## Computed minimum direct gap, mean nearest-neighbour distance and density of some crystals that contain caesium

The table below lists the minimum direct gap, mean nearest-neighbour distance and density of 8 crystals that contain caesium, as calculated with PBEsol in VASP.

```
crystal     structure  minimum direct gap (eV)  mean nearest-neighbour distance (Å)  density (g/cm³)
CsAu2Br3         Cmcm                    1.427                                 2.79              6.6
Cs4NiPdBi4       C2/m                    0.280                                 3.01              6.6
Cs2TaAgS4        Fddd                    2.625                                 2.63              4.5
CsCNO            Pnma                    4.489                                 1.68              3.1
CsTeCN           Pnma                    3.009                                 1.89              4.0
Cs2TeCl6        Fm-3m                    2.788                                 2.80              3.6
Cs3Sb           Fm-3m                    1.103                                 3.92              4.7
CsLaO2       P6_3/mmc                    2.880                                 2.61              6.2
```

No crystal in the table exceeds CsCNO in minimum direct gap, which reaches 4.489 eV there, and none falls below Cs4NiPdBi4, at 0.280 eV. On the whole, the mean nearest-neighbour distance is smaller where the minimum direct gap is larger, though the tendency is not without exceptions. An exception is Cs2TeCl6: its minimum direct gap is larger than that of CsAu2Br3 (2.788 eV against 1.427 eV), yet its mean nearest-neighbour distance is larger (2.80 Å against 2.79 Å).